Formation energy and volume per atom for a set of crystals that contain arsenic

The table below lists the formation energy and volume per atom of 9 crystals that contain arsenic, as calculated with PBEsol in GPAW 26.7.0. The column of mean atomic masses was derived from the formulas, not from the calculations.

| crystal | formation energy (eV/atom) | volume per atom (Å³) | mean atomic mass (u) |
|---|---|---|---|
| Nb6AsC5 (P-31m) | −0.37 | 12.01 | 58 |
| LaRu4As12 (Im-3) | −0.51 | 18.06 | 85 |
| Mg2In3As3 (P4mm) | −0.02 | 21.49 | 77 |
| Ag6AsPO8 (P23) | −0.79 | 13.81 | 55 |
| B2AsPO8 (I-4) | −2.03 | 11.10 | 21 |
| Zn2SiGeAs4 (Ama2) | −0.11 | 21.99 | 66 |
| Ga2BiAs (R3m) | −0.08 | 27.20 | 106 |
| Ga2In2SbAs3 (P3m1) | −0.15 | 26.95 | 89 |
| Al4SbAs3 (P3m1) | −0.32 | 24.41 | 57 |

The formation energy and the volume per atom are seen to rise together in most cases, so that crystals with a higher formation energy tend to show a larger volume per atom. Exceptions do occur. For Mg2In3As3, a formation energy of −0.02 eV/atom is found together with a volume per atom of 21.49 Å³, and for Ga2In2SbAs3, a formation energy of −0.15 eV/atom together with a volume per atom of 26.95 Å³. Thus Mg2In3As3 has the higher formation energy, but its volume per atom is smaller. Of the crystals listed, Mg2In3As3 has the highest formation energy (−0.02 eV/atom), while B2AsPO8 has the lowest formation energy (−2.03 eV/atom).